**Calculated maximum shift of a host atom, outward shift of the neighbours and defect formation energy for point defects in crystals that contain tantalum**

The table lists 10 point defects in crystals that contain tantalum with their maximum shift of a host atom, outward shift of the neighbours and defect formation energy. All values were calculated with PET-OMat-S+D3(BJ) in UPET.

```
crystal,crystal structure,defect,max. shift of a host atom (Å),mean outward shift of neighbours (Å),defect formation energy (eV)
MgHfTa2O8,C2,"Ta vacancy (site 1 of 2), cell of 23 atoms",0.405,0.3,16.3
Li2TaNbO6,R3,"Ta vacancy, cell of 39 atoms",0.456,0.3,16.5
LuTaO4,P2/c,"Ta vacancy, cell of 23 atoms",0.267,0.2,17.3
ScTaS6,Pm,"S vacancy (site 6 of 6), cell of 31 atoms",0.107,0.1,3.0
TaAs,I4_1md,"Ta-on-As antisite, cell of 36 atoms",0.223,0.1,5.4
LiTaO3,R3c,"Li-on-Ta antisite, cell of 40 atoms",0.300,0.1,12.5
K2TaNbO6,Fm-3m,"K vacancy, cell of 39 atoms",0.141,0.0,4.0
TaNbP2,Imm2,"Nb-on-Ta antisite, −2% biaxial strain in the (001) plane, cell of 36 atoms",0.004,0.0,-0.1
TaNb3P4,C2,"P-on-Ta antisite, cell of 32 atoms",0.071,0.0,3.5
Ta2O5,C2/c,"O vacancy (site 1 of 3), cell of 27 atoms",0.064,0.0,2.4
```

Of all entries, the Ta vacancy in LuTaO4 has the highest defect formation energy (17.3 eV). At the other end stands the Nb-on-Ta antisite in TaNbP2, with -0.1 eV. On the whole, the defect formation energy is higher where the maximum shift of a host atom is larger. This is a tendency, not a law. Compare the Ta vacancy in MgHfTa2O8 and the Ta vacancy in LuTaO4. The maximum shift of a host atom of the Ta vacancy in MgHfTa2O8 is larger, at 0.405 Å against 0.267 Å. Yet its defect formation energy is lower: 16.3 eV against 17.3 eV. On average, the defect formation energy is 11.5 eV for the 6 crystals that contain oxygen, and 3.0 eV for the rest. Each defect is neutral. Its energy is stated for atoms exchanged with the pure elements.